Calculated minimum optical phonon frequency, transverse speed of sound and Young's modulus for crystals that contain sulfur

The table below lists the minimum optical phonon frequency, transverse speed of sound and Young's modulus of 12 crystals that contain sulfur, all calculated with MACE-MPA-0+D3(BJ) in MACE.

| crystal | structure | min. optical phonon at Γ (cm⁻¹) | transverse speed of sound (km/s) | Young's modulus (GPa) |
|---|---|---|---|---|
| CdHgSeS | P3m1 | 26.04 | 1.307 | 30.62 |
| Na2GeS3 | Cmc2_1 | 60.97 | 2.170 | 30.88 |
| MgCd3Se2S2 | Cmm2 | 37.23 | 1.653 | 34.85 |
| Mg2Cd4SeS5 | P3m1 | 19.04 | 1.794 | 36.76 |
| InCdSbS | R3m | 33.62 | 1.626 | 38.09 |
| TiPtSe2S2 | P2/m | -75.43 | 1.782 | 52.57 |
| CdPbSeS | R3m | 61.79 | 1.791 | 63.23 |
| Mg2SO4 | P2/c | 97.59 | 3.277 | 63.48 |
| ZrSnS4 | Imma | 44.77 | 2.469 | 64.03 |
| ZrHfSn2S8 | C2/m | 43.53 | 2.342 | 65.46 |
| Y4S5O | Cm | 72.00 | 2.444 | 66.31 |
| AlGa2InS6 | Cm | 61.75 | 2.835 | 82.51 |

- The minimum optical phonon frequency is highest for Mg2SO4 and lowest for TiPtSe2S2, with values of 97.59 cm⁻¹ and -75.43 cm⁻¹ respectively.
- There is a general tendency for the transverse speed of sound to increase along with the minimum optical phonon frequency, with some departures from it.
- A case that does not fit is the comparison of MgCd3Se2S2 (minimum optical phonon frequency 37.23 cm⁻¹, transverse speed of sound 1.653 km/s) with Mg2Cd4SeS5 (minimum optical phonon frequency 19.04 cm⁻¹, transverse speed of sound 1.794 km/s), where the higher minimum optical phonon frequency is accompanied by a lower transverse speed of sound.
- Although their minimum optical phonon frequencies are almost equal, at 61.79 cm⁻¹ and 61.75 cm⁻¹, CdPbSeS and AlGa2InS6 differ markedly in transverse speed of sound: 1.791 km/s against 2.835 km/s.
- For the 5 entries that contain selenium, the minimum optical phonon frequency averages 13.73 cm⁻¹. The corresponding mean for the other entries is 59.18 cm⁻¹.

Negative entries in the phonon frequency table should be read as imaginary frequencies, and they indicate that the structure is not stable in this form. Not every crystal considered here is necessarily one that can be made, and calculations of this kind do not settle the question. Some exist only on paper.